**Crystals of space group Immm that contain bismuth: band gaps**

We look at 6 crystals of space group Immm that contain bismuth. Their band gaps were calculated with r2SCAN. The code was VASP 6.6.1. The atomic positions and cells were first relaxed with PBE. The mean atomic mass does not depend on the method. It follows from the formula.

```
crystal     mean atomic mass (u)  band gap (eV)
Ba3SrBi2                   152.9          0.000
BiSbTe3                    142.7          0.000
MgZr2TiBi2                 112.1          0.000
Sc2BiN3                     56.8          0.718
TaBi2SbO8                   70.7          0.603
LuBi2N3                    105.8          0.153
```

Band gap and mean atomic mass tend to move in opposite directions. Where the band gap is larger, the mean atomic mass is usually lower.